Table of static permittivity, minimum optical phonon frequency and effective hole mass for crystals that contain oxygen

We use VASP to calculate, with PBE+D3(BJ), the static permittivity, minimum optical phonon frequency and effective hole mass of 7 crystals that contain oxygen. The table collects the results. The formula gives the mean atomic mass directly, independent of the calculations.

| crystal | structure | mean atomic mass (u) | static relative permittivity | min. optical phonon at Γ (cm⁻¹) | hole mass (mₑ) |
|---|---|---|---|---|---|
| PtO2 | CdI2 type | 75.7 | 10.62 | 499.46 | 2.749 |
| SnO2 | CdI2 type | 50.2 | 8.57 | 389.91 | 2.382 |
| MgH2O2 | P-3m1 | 11.7 | 7.84 | 284.27 | 1.281 |
| ScAlO3 | R3m | 24.0 | 26.53 | 129.70 | 1.171 |
| V2O5 | Pmmn | 26.0 | 18.43 | 67.97 | 3.209 |
| YIO | P4/nmm | 77.3 | 13.04 | 55.23 | 0.646 |
| LuScCl2O2 | P4mm | 53.8 | 38.73 | 53.66 | 0.972 |

The static permittivity is highest for LuScCl2O2 and lowest for MgH2O2: 38.73 against 7.84. On the whole, the crystals with the higher minimum optical phonon frequency have the lower static permittivity. Compare PtO2 and MgH2O2. The minimum optical phonon frequency of PtO2 is higher, 499.46 cm⁻¹ against 284.27 cm⁻¹, but its static permittivity is higher: 10.62 against 7.84.